Crystals of three elements: volume per atom and density

The table lists volume per atom and density for 8 crystals of three elements, all calculated with PBEsol in VASP 6.6.1.

| crystal | volume per atom (Å³) | density (g/cm³) |
|---|---|---|
| TaNb2P3 (Immm) | 15.8 | 8.028 |
| InAg3Au (Cm) | 17.9 | 11.798 |
| Zr2V3Fe (R-3m) | 15.3 | 7.064 |
| LaYO3 (P-3m1) | 14.6 | 6.272 |
| Ti3Cr2N5 (C2/m) | 9.0 | 5.891 |
| LiTaO3 (Cmcm) | 14.0 | 5.606 |
| CdBi2O6 (Pmn2_1) | 14.3 | 8.081 |
| In3Au2Bi (R3m) | 24.7 | 10.633 |

On the whole, density and volume per atom rise together. Where the density is higher, the volume per atom is mostly larger too. Compared with Zr2V3Fe, CdBi2O6 has a higher density, 8.081 g/cm³ against 7.064 g/cm³, and nevertheless a smaller volume per atom, 14.3 Å³ against 15.3 Å³. Taking the mean atomic mass in u and dividing by the volume per atom in Å³ gives the density, which times 1.6605 is in g/cm³. The largest volume per atom in the table belongs to In3Au2Bi (24.7 Å³), the smallest volume per atom to Ti3Cr2N5 (9.0 Å³).